The values in this table were calculated, not taken from elsewhere: maximum atomic spin moment and maximum gap near the Fermi level for 6 point defects in crystals that contain indium, from WC runs in GPAW 26.7.0. I used structures that had been relaxed beforehand with PBE.

\begin{tabular}{lrrrr}
\hline
crystal & crystal structure & defect & max. spin moment of an atom (μB) & max. gap near the Fermi level (eV) \\
\hline
Al2GaInO6 & R3 & Cd-doped, cell of 40 atoms & 0.077 & 2.706 \\
Al3Ga2InP6 & P31m & Al vacancy, cell of 35 atoms & 0.128 & 1.264 \\
Al3InO6 & R3 & Al vacancy (site 2 of 3), cell of 39 atoms & 0.235 & 2.918 \\
Al2Ga3InN6 & Cm & Al vacancy (site 1 of 2), cell of 35 atoms & 0.237 & 0.986 \\
AlGaInN3 & Pmm2 & In vacancy (site 2 of 2), cell of 23 atoms & 0.249 & 0.343 \\
AlInCdO4 & R3m & Ag-doped, cell of 28 atoms & 0.299 & 0.403 \\
\hline
\end{tabular}

- There was a general tendency for a larger maximum atomic spin moment to go with a smaller maximum gap near the Fermi level.
- This did not hold for the Al vacancy in Al3InO6 compared with Cd-doped Al2GaInO6. With a larger maximum atomic spin moment of 0.235 μB against 0.077 μB, the Al vacancy in Al3InO6 still had a larger maximum gap near the Fermi level, 2.918 eV against 2.706 eV.
- With almost equal maximum atomic spin moment, 0.235 μB for the Al vacancy in Al3InO6 and 0.237 μB for the Al vacancy in Al2Ga3InN6, the two still differed clearly in maximum gap near the Fermi level, 2.918 eV against 0.986 eV.
- Ag-doped AlInCdO4 had the largest maximum atomic spin moment in the table (0.299 μB), and Cd-doped Al2GaInO6 had the smallest maximum atomic spin moment (0.077 μB).